Results for sheets that contain gallium: electron affinity and effective electron mass

Calculations with PBE+D3(BJ) in VASP 6.6.1 provide the electron affinity and effective electron mass of 16 sheets that contain gallium, which are set out in the table below.

```json
[
  {"crystal": "Ga2SeS", "form": "single layer", "electron affinity (eV)": 3.82, "electron mass (mₑ)": 0.196},
  {"crystal": "GaInTe2", "form": "single layer", "electron affinity (eV)": 3.91, "electron mass (mₑ)": 0.288},
  {"crystal": "Ga3Se2S", "form": "2 layers", "electron affinity (eV)": 3.96, "electron mass (mₑ)": 0.169},
  {"crystal": "Ga2InSe2S", "form": "single layer", "electron affinity (eV)": 4.00, "electron mass (mₑ)": 0.197},
  {"crystal": "Ga2TeSe", "form": "4 layers", "electron affinity (eV)": 4.01, "electron mass (mₑ)": 0.128},
  {"crystal": "Ga3In3Te2Se4", "form": "single layer", "electron affinity (eV)": 4.04, "electron mass (mₑ)": 0.172},
  {"crystal": "GaSe", "form": "4 layers", "electron affinity (eV)": 4.06, "electron mass (mₑ)": 0.127},
  {"crystal": "ZnGa2S4", "form": "2 layers", "electron affinity (eV)": 4.10, "electron mass (mₑ)": 0.186},
  {"crystal": "Ga2Te2ICl", "form": "4 layers", "electron affinity (eV)": 4.13, "electron mass (mₑ)": 0.310},
  {"crystal": "GaTe", "form": "4 layers", "electron affinity (eV)": 4.23, "electron mass (mₑ)": 0.260},
  {"crystal": "GaIn3Se3S", "form": "single layer", "electron affinity (eV)": 4.36, "electron mass (mₑ)": 0.191},
  {"crystal": "GaInS2", "form": "4 layers", "electron affinity (eV)": 4.45, "electron mass (mₑ)": 0.218},
  {"crystal": "GaIn2Se3", "form": "2 layers", "electron affinity (eV)": 4.46, "electron mass (mₑ)": 0.148},
  {"crystal": "GaIn3Se4", "form": "2 layers", "electron affinity (eV)": 4.49, "electron mass (mₑ)": 0.152},
  {"crystal": "GaInSeS", "form": "4 layers", "electron affinity (eV)": 4.75, "electron mass (mₑ)": 0.170},
  {"crystal": "GaAgBr4", "form": "2 layers", "electron affinity (eV)": 4.76, "electron mass (mₑ)": 0.504}
]
```

The effective electron mass offers little guidance as to the electron affinity here, since the two show no clear connection across the table. The largest electron affinity in the table is found for GaAgBr4, namely 4.76 eV, and the smallest for Ga2SeS, namely 3.82 eV.